Calculated density and net spin moment per atom: crystals of three elements

The table lists density and net spin moment per atom for 15 crystals of three elements, calculated with PBE in the unnamed code.

| crystal | structure | density (g/cm³) | net moment per atom (μB) |
|---|---|---|---|
| CoCu6Pt | P4/mmm | 10.7 | 0.2 |
| Nb3Co5Ni3 | Cm | 9.1 | 0.2 |
| VMoN2 | P4/mmm | 7.6 | 0.1 |
| GdMnO3 | R-3c | 7.5 | 2.2 |
| Fe2SiSn | P-6m2 | 7.1 | 0.6 |
| FeNiB2 | I-4m2 | 7.0 | 0.3 |
| FeAgO2 | Cmcm | 6.4 | 0.0 |
| GdScO3 | P3m1 | 6.4 | 1.4 |
| CoCu2O3 | Pmmn | 5.8 | 0.4 |
| GeFe2O4 | spinel | 5.5 | 1.1 |
| FeSb2O4 | P4_2/mbc | 5.4 | 0.6 |
| TiV3O8 | Immm | 4.5 | 0.2 |
| Rb2RuF6 | P-3m1 | 4.0 | 0.2 |
| MgMnSe2 | R3m | 3.7 | 1.2 |
| Rb2NiO2 | I4/mmm | 3.7 | 0.4 |

Net spin moment per atom and density show no clear relation in this table. The net spin moment per atom of GdMnO3, 2.2 μB, is the largest in the table. That of FeAgO2, 0.0 μB, is the smallest.